# Density and volume per atom of crystals of space group R-3m

Each of the 12 crystals of space group R-3m below appears with its density and volume per atom. The values come from calculations with r2SCAN in VASP.

| crystal | density (g/cm³) | volume per atom (Å³) |
|---|---|---|
| Mg3AlSi8 | 2.40 | 18.738 |
| Ti2Al3 | 3.52 | 16.652 |
| BaTiF6 | 4.36 | 14.258 |
| Na2Sn2O3 | 4.38 | 17.963 |
| LiNbN2 | 5.12 | 10.373 |
| Ge4SnSe3S2 | 5.35 | 22.039 |
| ScTlSe2 | 6.45 | 26.216 |
| ZnCdO2 | 7.62 | 11.423 |
| HgSbSe2 | 7.70 | 25.892 |
| Zr4HfN5 | 8.52 | 11.955 |
| Hg2TeS | 9.42 | 24.708 |
| Nb7Pt6 | 13.67 | 17.014 |

Across the table, the volume per atom and the density appear unrelated. The density follows from two quantities, the mean atomic mass and the volume per atom. Dividing the first, in u, by the second, in Å³, and multiplying by 1.6605 yields g/cm³. At the top of the range in density stands Nb7Pt6 with 13.67 g/cm³. At the bottom stands Mg3AlSi8 with 2.40 g/cm³.